The table lists the volume per atom and density of 12 crystals that contain beryllium, calculated with PBE in the unnamed code. The mean atomic mass requires no calculation beyond the formula, so it is not a computed result.

```
crystal       structure  volume per atom (Å³)  density (g/cm³)  mean atomic mass (u)
Be2H3            P4/mmm                  7.72            0.905                  4.21
ZnBe4Te              Cm                 14.60            4.341                 38.17
Be3CdS4           I-42m                 16.90            3.288                 33.46
BaBe2       cubic Laves                 20.64            4.165                 51.78
Mg2Be            rutile                 20.76            1.536                 19.21
BeCu2GeSe4          I-4                 20.85            5.222                 65.58
NaBe5H           P6/mmm                 20.99            0.780                  9.87
Be3Te2            Pm-3m                 21.89            4.282                 56.45
Be2SbP3            Cmm2                 26.66            2.416                 38.78
ZnBe2Te5           P3m1                 27.10            5.525                 90.18
BeTl2       cubic Laves                 29.58            7.818                139.26
K2Be2Pt            P4mm                 32.65            2.963                 58.26
```

The mean atomic mass generally follows the density. A higher density usually comes with a higher mean atomic mass, though not in every case. One counterexample is ZnBe4Te, whose density of 4.341 g/cm³ is higher than that of K2Be2Pt (2.963 g/cm³), although its mean atomic mass, 38.17 u, is lower than the 58.26 u of K2Be2Pt. Density equals the mean atomic mass divided by the volume per atom. For K2Be2Pt the volume per atom is 32.65 Å³, against 14.60 Å³ for ZnBe4Te, and this explains why K2Be2Pt is the less dense crystal despite its heavier atoms.